This table lists 11 crystals that contain indium. For each one it gives the maximum zone-centre phonon frequency without LO shift and density of states near the Fermi level. All values were calculated with r2SCAN in VASP.

```
crystal        structure  max. phonon at Γ, no LO shift (cm⁻¹)  DOS within 0.2 eV of the Fermi level (states/eV per atom)
InWO4               Cmmm                                817.50                                                      0.183
In4Sb3N            P-43m                                394.85                                                      0.365
GaIn2Sb2As          Imm2                                223.44                                                      0.526
ScInPt2          Heusler                                219.33                                                      0.426
In2SbAs              R3m                                204.21                                                      0.027
InPd3         Cu3Au type                                196.20                                                      0.756
InAg             WC type                                149.88                                                      0.274
LuIn3         Cu3Au type                                140.54                                                      0.403
In2Pt       antifluorite                                137.05                                                      0.365
YIn            CsCl type                                130.99                                                      0.477
In2Au       antifluorite                                119.86                                                      0.335
```

Which crystal has the highest density of states near the Fermi level? That's InPd3, at 0.756 states/eV per atom. The lowest belongs to In2SbAs, at 0.027 states/eV per atom. Compare the density of states near the Fermi level with the maximum zone-centre phonon frequency without LO shift. There's no clear pattern in this table.